# Minimum direct gaps of crystals that contain oxygen

This table holds minimum direct gaps for 12 crystals that contain oxygen. The values come from rev-vdW-DF2 calculations run in VASP. These calculations start from structures that had already been relaxed with r2SCAN. The column for mean atomic mass is taken from the formula, not from the calculations.

| crystal | structure | minimum direct gap (eV) | mean atomic mass (u) |
|---|---|---|---|
| HfPbO3 | cubic perovskite | 2.5 | 87 |
| HfO2 | Pca2_1 | 4.6 | 70 |
| SrHf2SnO6 | P4/mmm | 3.1 | 66 |
| WO3 | P4/ncc | 1.2 | 58 |
| SrWO4 | I4_1/a | 4.4 | 56 |
| CaHfO3 | cubic perovskite | 4.0 | 53 |
| HfGeO4 | P321 | 3.8 | 53 |
| Sc2TaBiO8 | I-4 | 1.7 | 51 |
| ZnAg2O4 | I4_1/a | 0.9 | 49 |
| Ga2O3 | R-3c | 3.0 | 37 |
| SiGeSnO6 | P1 | 3.1 | 35 |
| Si2SnO6 | C222 | 3.3 | 30 |

The mean atomic masses do not follow the minimum direct gaps in any recognisable pattern. A mean minimum direct gap of 3.6 eV holds for the 5 crystals that contain hafnium, compared with 2.5 eV for the others.